Here we look at 8 crystals that contain selenium. For each one, the table gives the volume per atom and band gap, calculated with PBE using VASP 6.6.1.

```
crystal	structure	volume per atom (Å³)	band gap (eV)
HgSe2	Pa-3	27.0	0.00
TiSe2	P4_2/nmc	21.6	0.00
ZrHf2Se6	P-3m1	23.6	0.00
Zn3Cd3Se2C2	Cmm2	19.3	0.00
Li2Se3C	C2/m	23.5	0.21
MgHgGeSe4	I-4	27.6	0.79
HfAg2PbSe4	I-4	30.8	1.36
NbTl3Se2S2	Fmm2	31.2	1.86
```

As a rule, crystals with a larger band gap also have a larger volume per atom, though the rule does not hold in every case. Li2Se3C does not follow this pattern. Its band gap of 0.21 eV is larger than the 0.00 eV of HgSe2, yet its volume per atom, 23.5 Å³, is smaller than that of HgSe2 (27.0 Å³).

Calculations of this kind do not tell us whether all of these crystals can actually be made. Some of them exist only on paper.